Elastic constant C11 and Young's modulus across a set of crystals with the cubic Laves structure

The table lists elastic constant C11 and Young's modulus for 9 crystals with the cubic Laves structure. All values were calculated with PBE in the unnamed code.

| crystal | C11 (GPa) | Young's modulus (GPa) |
|---|---|---|
| SrAl2 | 95 | 89.22 |
| YAl2 | 172 | 143.38 |
| ZrZn2 | 175 | 138.10 |
| HfZn2 | 187 | 148.14 |
| TaV2 | 258 | 107.11 |
| NbZn2 | 265 | 214.45 |
| TaZn2 | 285 | 235.36 |
| V2Mo | 320 | 206.99 |
| V2W | 368 | 252.71 |

Sorting by elastic constant C11 gives a rough picture of the Young's modulus. Crystals with a higher elastic constant C11 mostly also have a higher Young's modulus. Compare TaV2 with YAl2. The elastic constant C11 is 258 GPa for TaV2 and 172 GPa for YAl2, so it is higher for TaV2. The Young's modulus is 107.11 GPa for TaV2 and 143.38 GPa for YAl2, which is lower for TaV2. The Young's modulus ranges from 89.22 GPa for SrAl2 to 252.71 GPa for V2W.